The table below lists the shear modulus, elastic constant C11 and elastic constant C44 of 11 crystals that contain selenium. I calculated all values with PET-OMat-S in UPET.

| crystal | structure | shear modulus (GPa) | C11 (GPa) | C44 (GPa) |
|---|---|---|---|---|
| Li2NbVSe6 | P4/m | 8.0 | 65.30 | 0 |
| Cd7Te5Se2 | R3m | 13.8 | 58.63 | 12 |
| Cd2TeSe | R3m | 13.9 | 62.06 | 12 |
| Mg6Cd2Se3S5 | P3m1 | 17.4 | 74.64 | 16 |
| MgGa2Se4 | I-42m | 19.4 | 56.36 | 20 |
| Zn3Cd3TeSe3S2 | P31m | 19.7 | 74.80 | 17 |
| Ga2FeSe4 | I-42m | 20.5 | 55.06 | 26 |
| Cu3TeSe | P4mm | 24.3 | 113.24 | 21 |
| Zn7Se3S4 | R3m | 30.8 | 105.86 | 26 |
| Al4HgAs4Se | R3m | 33.9 | 110.61 | 30 |
| ZrCdSeO2 | P4/mmm | 43.9 | 317.24 | 17 |

Among these crystals, the shear modulus of ZrCdSeO2 is highest, at 43.9 GPa, while that of Li2NbVSe6 is lowest, at 8.0 GPa. In most cases, the crystal with the higher elastic constant C44 also has the higher shear modulus. One counterexample is Ga2FeSe4 compared with ZrCdSeO2. Its elastic constant C44 is higher (26 GPa versus 17 GPa), while its shear modulus is lower (20.5 GPa versus 43.9 GPa).